Crystals that contain oxygen: densities of states near the Fermi level

Using ABINIT and WC, the densities of states near the Fermi level were calculated for 6 crystals that contain oxygen. The results are tabulated below. Structural relaxation was carried out beforehand with PBE, and the resulting structures were used without further change. The mean atomic mass given in the table is derived from the composition alone.

<table>
<tr><th>crystal</th><th>mean atomic mass (u)</th><th>DOS within 0.2 eV of the Fermi level (states/eV per atom)</th></tr>
<tr><td>SrNbO3 (cubic perovskite)</td><td>45.7</td><td>0.25</td></tr>
<tr><td>CaTiTeO2 (P3m1)</td><td>49.5</td><td>0.26</td></tr>
<tr><td>Ba2TiMoO6 (P4/mmm)</td><td>51.4</td><td>0.27</td></tr>
<tr><td>Ba2TiWO6 (P4/mmm)</td><td>60.2</td><td>0.28</td></tr>
<tr><td>Ba2RuSnO6 (P4/mmm)</td><td>59.0</td><td>0.34</td></tr>
<tr><td>Ba2TiRuO6 (Amm2)</td><td>52.0</td><td>0.38</td></tr>
</table>

A higher mean atomic mass usually goes with a higher density of states near the Fermi level in this table. One departure concerns Ba2TiWO6 and Ba2TiRuO6. The mean atomic mass is 60.2 u for Ba2TiWO6 and 52.0 u for Ba2TiRuO6, while the density of states near the Fermi level is 0.28 states/eV per atom and 0.38 states/eV per atom respectively, so the density of states near the Fermi level of Ba2TiWO6 is lower despite the higher mean atomic mass. The densities of states near the Fermi level range from 0.25 states/eV per atom for SrNbO3 to 0.38 states/eV per atom for Ba2TiRuO6.